### Films with (100) faces: ionisation energy, minimum direct gap and electron affinity

The table below lists the ionisation energy, minimum direct gap and electron affinity of 18 films with (100) faces. All values were calculated with LDA in VASP. Be aware that the structures were not relaxed with the same method. The relaxation was done earlier with HSE06.

```
crystal            crystal structure    film  ionisation energy (eV)  minimum direct gap (eV)  electron affinity (eV)
LaZnPO(100)                   P4/nmm  12.0 Å                   4.048                     1.03                   3.013
Sr2ZnCu2S2O2(100)             I4/mmm   7.9 Å                   4.466                     0.61                   3.854
K2S3(100)                     Cmc2_1  14.3 Å                   4.814                     1.28                   3.537
SrS3(100)                       Aea2   6.7 Å                   4.875                     1.05                   3.825
Cu2SiS3(100)                  Cmc2_1   5.4 Å                   5.446                     1.93                   3.908
Zn4BeTe2Se3(100)                Imm2   6.1 Å                   5.517                     1.52                   4.101
Ag2SiSe3(100)                 Cmc2_1  12.0 Å                   5.615                     1.11                   4.560
AlCu2BS4(100)                    I-4   7.6 Å                   5.684                     1.36                   4.530
Zn3Hg2Se5(100)                  Imm2   6.2 Å                   5.760                     1.19                   4.566
Al2AsP(100)                   Pmn2_1   5.9 Å                   5.809                     1.32                   4.671
Zn2GaNO2(100)                 Cmc2_1  14.4 Å                   5.918                     1.31                   4.609
TeO2(100)                   P4_12_12   9.7 Å                   6.011                     2.88                   3.127
Ag3AsS4(100)                  Pmn2_1   7.7 Å                   6.048                     1.47                   4.604
Mg2ZnSe2S(100)                Cmc2_1  18.5 Å                   6.176                     2.34                   3.833
SrAlGaSe4(100)                P4/nbm  11.5 Å                   6.186                     2.09                   4.206
Mg2AlAgS4(100)                 I-42m  14.2 Å                   6.418                     1.48                   5.073
ZnGeO3(100)                     Pnma  10.1 Å                   6.953                     1.66                   5.303
HfO2(100)                     P2_1/c  10.0 Å                   7.587                     3.62                   3.993
```

The minimum direct gap spans a range from 0.61 eV for Sr2ZnCu2S2O2(100) up to 3.62 eV for HfO2(100), which mark the smallest and largest values in the set. Looking down the table, you will see that a larger minimum direct gap mostly comes with a higher ionisation energy, although not in every case.

A case that breaks the pattern is Zn2GaNO2(100). Its ionisation energy of 5.918 eV is higher than the 5.446 eV of Cu2SiS3(100), and yet its minimum direct gap, at 1.31 eV, is smaller than the 1.93 eV of Cu2SiS3(100). Likewise, Al2AsP(100) has a higher ionisation energy than Zn4BeTe2Se3(100) (5.809 eV and 5.517 eV), while its minimum direct gap of 1.32 eV is smaller than the 1.52 eV found for Zn4BeTe2Se3(100).